With LDA+SOC in GPAW 26.7.0, the band gaps were calculated for 7 crystals that contain tin. The results are listed in the table. Relaxation of the structures was done beforehand, with r2SCAN+D3(BJ). The column of mean atomic mass comes from the formula, not from the calculations.

<table>
<tr><th>crystal</th><th>structure</th><th>band gap (eV)</th><th>mean atomic mass (u)</th></tr>
<tr><td>NbSnSe4</td><td>C2/m</td><td>0.00</td><td>88</td></tr>
<tr><td>TaSnSeS3</td><td>Pm</td><td>0.00</td><td>79</td></tr>
<tr><td>GeSnSe3S</td><td>P3m1</td><td>0.00</td><td>77</td></tr>
<tr><td>TiSnS4</td><td>P3m1</td><td>0.32</td><td>49</td></tr>
<tr><td>CdSnS2</td><td>R3m</td><td>0.74</td><td>74</td></tr>
<tr><td>ZrSnS4</td><td>P3m1</td><td>0.90</td><td>56</td></tr>
<tr><td>HfSnS4</td><td>P3m1</td><td>0.94</td><td>71</td></tr>
</table>

Crystals with a higher mean atomic mass mostly have a smaller band gap. This is a tendency, not a strict rule. HfSnS4 is an exception. Its mean atomic mass is higher than that of TiSnS4 (71 u against 49 u). Yet its band gap, 0.94 eV, is larger than that of TiSnS4, 0.32 eV. Consider TiSnS4 0.32 eV, ZrSnS4 0.90 eV, HfSnS4 0.94 eV. One element is replaced by the next one down its group. The band gap rises every time.